**Effective electron mass and effective hole mass of single layers from calculation**

We calculated the effective electron mass and effective hole mass of 18 single layers with GLLB-SC, using GPAW, and collect the results in the table below. All calculations were performed on structures that had previously been relaxed with rev-vdW-DF2.

| crystal | electron mass (mₑ) | hole mass (mₑ) |
|---|---|---|
| PbSe | 0.147 | 0.16 |
| Si3H | 0.222 | 0.23 |
| Ge2Sn2Se3S | 0.229 | 0.24 |
| Ge2SeS | 0.293 | 0.31 |
| GeSnSeS | 0.548 | 0.39 |
| WS2 | 0.311 | 0.41 |
| W2Te3Se | 0.367 | 0.44 |
| WTeSe | 0.335 | 0.44 |
| BiIO | 0.225 | 0.50 |
| WMoTe4 | 0.425 | 0.53 |
| In2BrCl | 0.355 | 0.58 |
| GeSnBi4Te8 | 0.121 | 0.64 |
| MoTe2 | 0.559 | 0.67 |
| MoTeSe | 0.611 | 0.82 |
| PdPtSe2S2 | 0.997 | 0.85 |
| MgSnO2 | 0.688 | 1.29 |
| GeSiO3 | 1.293 | 1.90 |
| ZnSnS2 | 0.613 | 2.11 |

The effective hole mass and the effective electron mass are positively correlated: where the effective hole mass is larger, the effective electron mass is usually larger too. For GeSnBi4Te8 and GeSnSeS the trend is reversed: GeSnBi4Te8 has the larger effective hole mass of the two (0.64 mₑ against 0.39 mₑ), while its effective electron mass is smaller (0.121 mₑ against 0.548 mₑ). The largest effective hole mass in the table belongs to ZnSnS2 (2.11 mₑ) and the smallest effective hole mass to PbSe (0.16 mₑ). Separating the 3 crystals that contain oxygen from the rest gives mean values of the effective hole mass of 1.23 mₑ and 0.59 mₑ, respectively.